A table of effective electron mass, effective hole mass and minimum direct gap for crystals of two elements

For 7 crystals of two elements, the effective electron mass, effective hole mass and minimum direct gap were computed with LDA. The program used was CP2K. The table summarises the results. Before these calculations were made, the structures were relaxed with PBE+D3(BJ).

```
crystal  structure  electron mass (mₑ)  hole mass (mₑ)  minimum direct gap (eV)
GaSe        P6_3mc                0.08             0.2                      0.5
Sb2Te3        Pnma                0.20             1.3                      0.4
InS           C2/m                0.26             0.3                      1.3
PbI2     CdI2 type                0.28             0.6                      2.0
MoSe2          R3m                0.55             0.8                      1.6
MoS2           R3m                0.60             0.7                      1.8
V2O5          Pmmn                2.79             3.1                      2.0
```

Of the crystals in the table, V2O5 has the largest effective electron mass, 2.79 mₑ, and GaSe has the smallest, 0.08 mₑ. In most cases, a crystal whose minimum direct gap is larger also has an effective electron mass that is larger. The tendency does not hold for every pair. Compare PbI2 and MoS2: PbI2 has the larger minimum direct gap (2.0 eV against 1.8 eV), while its effective electron mass is smaller (0.28 mₑ against 0.60 mₑ).